Computed mean nearest-neighbour distance and density of states near the Fermi level of films that contain lanthanum

SIESTA calculations with PBE give the mean nearest-neighbour distance and density of states near the Fermi level of the 10 films that contain lanthanum listed here.

| crystal | crystal structure | film | mean nearest-neighbour distance (Å) | DOS within 0.2 eV of the Fermi level (states/eV per atom) |
|---|---|---|---|---|
| SrLa(11-20) | WC type | 9.6 Å | 3.709 | 1.930 |
| La3Y(0001) | – | 9 Å, La at the surface | 3.656 | 2.315 |
| Ca2LaY(0001) | – | 9 Å, Ca at the surface | 3.554 | 1.565 |
| La2ZnAu(110) | P4/mmm | 8.0 Å | 3.173 | 1.116 |
| Sr3La3S2I10(001) | – | 9 Å, S at the surface | 3.125 | 0.316 |
| LaScAu2(110) | – | 10 Å, Sc at the surface | 2.933 | 0.943 |
| LaGa2(11-20) | P6/mmm | 10.7 Å | 2.810 | 0.885 |
| LaIrSi3(100) | I4mm | 4.3 Å | 2.554 | 0.657 |
| La2BiO2(101) | I4/mmm | 11.6 Å | 2.548 | 0.122 |
| LaCo2B2(100) | I4/mmm | 7.1 Å | 2.133 | 0.780 |

The mean nearest-neighbour distance is largest for SrLa(11-20), at 3.709 Å, and smallest for LaCo2B2(100), at 2.133 Å. Density of states near the Fermi level and mean nearest-neighbour distance tend to increase together across the table. The trend does not hold for LaGa2(11-20) and Sr3La3S2I10(001): with a higher density of states near the Fermi level (0.885 states/eV per atom against 0.316 states/eV per atom), LaGa2(11-20) has a smaller mean nearest-neighbour distance (2.810 Å against 3.125 Å).